Here you will find 11 crystals that contain iron, each with its formation energy and density of states near the Fermi level as calculated in VASP at the PBEsol level.

| crystal | formation energy (eV/atom) | DOS within 0.2 eV of the Fermi level (states/eV per atom) |
|---|---|---|
| Ga2FeS4 (P-42m) | -0.5581 | 0.297 |
| AlFeBi2O6 (P4/mmm) | -1.6457 | 0.307 |
| CrFeB7C (Pm) | -0.1194 | 0.376 |
| MnFe2BiO6 (R3) | -1.2763 | 0.563 |
| LaFe2As2 (I4/mmm) | -0.7411 | 0.721 |
| Fe3Co4Pt (P4/mmm) | -0.0155 | 0.751 |
| Fe2NiMo2Si4 (P3m1) | -0.1575 | 0.822 |
| FePd (R-3m) | 0.0426 | 0.845 |
| Fe5CoNi2 (Cmm2) | 0.0306 | 1.037 |
| FeCo6Sb (P4/mmm) | 0.0495 | 1.365 |
| MnFeCo5Pt (Pmmm) | 0.0123 | 1.470 |

A higher formation energy tends to come with a higher density of states near the Fermi level in this table. It does not hold for Ga2FeS4 and MnFe2BiO6. Here the crystal with the higher formation energy, Ga2FeS4 (-0.5581 eV/atom against -1.2763 eV/atom), is also the one whose density of states near the Fermi level is lower (0.297 states/eV per atom against 0.563 states/eV per atom). CrFeB7C and LaFe2As2 are a further exception. CrFeB7C has the higher formation energy (-0.1194 eV/atom against -0.7411 eV/atom), yet its density of states near the Fermi level is lower (0.376 states/eV per atom against 0.721 states/eV per atom).